The table lists 8 niobium-doped crystals with their substitution energy and distance to the site's neighbours, calculated with PET-MAD-S 1.6 in UPET.

```
crystal,crystal structure,defect,substitution energy (eV),mean distance to neighbours (Å)
ScInCu,P6_3/mmc,"Nb-doped, cell of 36 atoms",1.4,3.040
TaW2,P-3m1,"Nb-doped, cell of 27 atoms",0.1,2.787
MoSi2,P6_222,"Nb-doped, cell of 27 atoms",-0.1,2.632
TiTaAl2,Pmmm,"Nb-doped, cell of 32 atoms",-0.1,2.854
ZrVN2,P-3m1,"Nb-doped, −4.5% biaxial strain in the (0001) plane, cell of 36 atoms",-0.2,2.264
HfTiSi4,F222,"Nb-doped, cell of 36 atoms",-0.2,2.758
WSi2,I4/mmm,"Nb-doped, cell of 27 atoms",-0.4,2.625
ReMoO6,P4mm,"Nb-doped, cell of 32 atoms",-2.2,1.980
```

As a rule, the distance to the site's neighbours rises with the substitution energy in this table. An exception is Nb-doped TaW2: its substitution energy is higher than that of Nb-doped TiTaAl2 (0.1 eV against −0.1 eV), yet its distance to the site's neighbours is smaller (2.787 Å against 2.854 Å). The distance to the site's neighbours of Nb-doped ScInCu, 3.040 Å, is the largest distance to the site's neighbours in the table. At the other end stands Nb-doped ReMoO6 with 1.980 Å. Only neutral defects were considered, and atoms were taken as exchanged with the pure elements.